### Elastic constant C33, volume per atom, shear modulus and Debye temperature of crystals that contain selenium from calculation

For this numerical experiment the elastic constant C33, volume per atom, shear modulus and Debye temperature of 14 crystals that contain selenium were calculated with PET-OMat-S, using UPET 0.3.1, and the results are collected in the following table.

```
crystal      structure  C33 (GPa)  volume per atom (Å³)  shear modulus (GPa)  elastic Debye temperature (K)
V2PSe            P-6m2      264.7                14.545                 91.6                          525.7
Ni2SeS             R3m      169.8                14.905                 49.0                          375.3
FeCo3Se8           R-3      188.2                16.551                 69.2                          400.8
ZnBe3Se2S2         R3m      172.6                17.341                 48.6                          458.0
NaAuSe          P4/nmm       55.9                22.043                  9.2                          132.5
MgZn2SeS2         P3m1      107.7                22.312                 24.7                          306.1
Ag3Se2         P-42_1m       73.3                23.724                 10.4                          146.1
HgAsSe2           R-3m       72.5                23.853                 11.9                          146.7
PtSn3Se8          R-3m       76.4                27.188                 18.6                          193.4
Pb6SeS5          P-3m1       69.0                27.531                 25.8                          204.0
Cd2SnTe2Se       P-3m1       70.6                28.275                 20.6                          192.6
Cd5Hg3Se4S4        R3m       78.3                28.297                 15.9                          180.2
SnPbSe2         P4/mmm      113.8                28.982                 22.6                          195.1
HgSe            P3_221       32.3                29.333                  8.5                          110.5
```

At the upper end of the elastic constant C33 values stands V2PSe with 264.7 GPa, and at the lower end stands HgSe with 32.3 GPa. The Debye temperature and the elastic constant C33 broadly rise together: crystals whose Debye temperature is higher usually also have a higher elastic constant C33.

An exception to the trend appears when Pb6SeS5 is compared with Cd5Hg3Se4S4. The Debye temperature of Pb6SeS5, 204.0 K, is higher than that of Cd5Hg3Se4S4, 180.2 K, and still its elastic constant C33 is lower, 69.0 GPa against 78.3 GPa. In the results for Cd2SnTe2Se and Ag3Se2, the expected ordering is broken once more, as the elastic constant C33 of Cd2SnTe2Se, 70.6 GPa, is lower than the 73.3 GPa of Ag3Se2, even though Cd2SnTe2Se has the higher Debye temperature, with 192.6 K compared with 146.1 K.